# Table of films that contain oxygen with minimum direct gap, surface energy, mean nearest-neighbour distance and electron affinity

The table lists 13 films that contain oxygen. For each crystal it gives the minimum direct gap, surface energy, mean nearest-neighbour distance and electron affinity. All values were calculated with PBE+D3 in CP2K 2026.2.

| crystal | crystal structure | film | minimum direct gap (eV) | surface energy (J/m²) | mean nearest-neighbour distance (Å) | electron affinity (eV) |
|---|---|---|---|---|---|---|
| AlNO4(001) | P2_1 | 7.9 Å | 1.65 | -1.1 | 1.4011 | 6.627 |
| TeO2(001) | P4_32_12 | 7.4 Å | 2.97 | 0.4 | 1.9671 | 3.742 |
| Bi2SO2(100) | I4/mmm | 3.8 Å | 1.64 | 0.6 | 2.3047 | 3.554 |
| Cd2As2O7(110) | C2/m | 5.6 Å | 2.03 | 0.7 | 1.8158 | 5.556 |
| SrCO3(001) | Pnma | 12.7 Å | 3.81 | 0.8 | 1.5561 | 0.593 |
| LaCuSeO(100) | P4/nmm | 4.1 Å | 1.20 | 0.9 | 2.3611 | 2.862 |
| Al2O3(100) | C2/m | 11.6 Å | 4.55 | 0.9 | 1.7948 | 2.496 |
| GeSnO4(010) | Cmmm | 13.3 Å | 0.67 | 1.2 | 1.9578 | 6.785 |
| LaLuO3(11-20) | P3m1 | 7.5 Å | 3.02 | 1.3 | 2.1908 | 1.285 |
| BAsO4(100) | I-4 | 4.5 Å | 2.71 | 1.3 | 1.5039 | 3.645 |
| GeO2(001) | P4_12_12 | 5.4 Å | 2.10 | 1.5 | 1.7153 | 5.859 |
| SiGeO4(010) | Pc | 10.2 Å | 3.37 | 1.5 | 1.6547 | 4.674 |
| SnO2(001) | Pa-3 | 7.7 Å | 0.55 | 1.7 | 2.0553 | 6.894 |

- The electron affinity ranges from 0.593 eV to 6.894 eV. The low end is SrCO3(001). The high end is SnO2(001).
- The electron affinity mostly falls as the minimum direct gap grows. A few crystals may break this pattern.
- Compare GeO2(001) with LaCuSeO(100). The minimum direct gap is larger for GeO2(001), at 2.10 eV against 1.20 eV. The electron affinity of GeO2(001), 5.859 eV, is nevertheless larger than that of LaCuSeO(100), 2.862 eV.
- The 3 crystals that contain germanium have a mean electron affinity of 5.773 eV. The remaining crystals average 3.725 eV.